The table below lists the mean nearest-neighbour distance and surface energy of 11 films that contain nitrogen, all calculated with MACE-MPA-0+D3(BJ) in MACE.

| crystal | crystal structure | film | mean nearest-neighbour distance (Å) | surface energy (J/m²) |
|---|---|---|---|---|
| Sc3Al2N5(001) | Immm | 22.8 Å | 2.09 | 3.14 |
| MgSiN2(110) | I-42d | 9.8 Å | 1.80 | 2.75 |
| CaLi4N2(110) | I4_1/amd | 6.6 Å | 1.95 | 1.99 |
| AlN(001) | rock salt | 10.1 Å | 1.99 | 1.93 |
| Sc5InN6(100) | C2/m | 6.8 Å | 2.20 | 1.87 |
| ScAlGaN3(11-20) | P3m1 | 6.4 Å | 1.89 | 1.82 |
| SrLi4N2(110) | I4_1/amd | 6.7 Å | 1.98 | 1.74 |
| Ga2InN3(010) | Cm | 10.0 Å | 1.95 | 1.70 |
| InN(10-10) | wurtzite | 12.3 Å | 2.14 | 1.57 |
| NaGeNO(100) | Pca2_1 | 5.6 Å | 1.86 | 1.20 |
| Ga2PN(100) | Pmn2_1 | 5.2 Å | 2.00 | 0.90 |

For these crystals, the mean nearest-neighbour distance and the surface energy seem to vary independently of each other. The mean nearest-neighbour distance spans from 1.80 Å for MgSiN2(110) to 2.20 Å for Sc5InN6(100).